## Band gap, mean nearest-neighbour distance and density across crystals of space group Imma

For 11 crystals of space group Imma, we calculated the band gap, mean nearest-neighbour distance and density with PBEsol, using VASP, and collect the results here. Mean atomic mass is set by the formula alone and is not a calculated quantity.

```
crystal,band gap (eV),mean nearest-neighbour distance (Å),density (g/cm³),mean atomic mass (u)
WO3,0.650,1.90,7.1,58.0
ScZnGaO4,2.642,2.01,5.2,34.9
Sn2C,0.000,2.08,6.8,83.1
Zr2HfN4,0.570,2.12,7.5,59.6
LaNdZr2O7,0.331,2.15,6.3,52.5
BaZrPb2O7,0.549,2.19,7.9,68.6
BaPbO3,0.246,2.28,8.2,78.5
WS3,0.000,2.29,6.2,70.0
SrTiMnSe4,0.000,2.56,4.8,72.3
ZrSeS,0.000,2.59,4.7,67.4
HfSnTe2S2,0.000,2.64,6.4,102.8
```

The 5 crystals that contain oxygen have a mean band gap of 0.884 eV, the others 0.095 eV. Crystals with a higher mean atomic mass tend to have a smaller band gap. Despite a mean atomic mass of 78.5 u, higher than the 67.4 u of ZrSeS, BaPbO3 has a band gap of 0.246 eV, which is larger than the 0.000 eV of ZrSeS.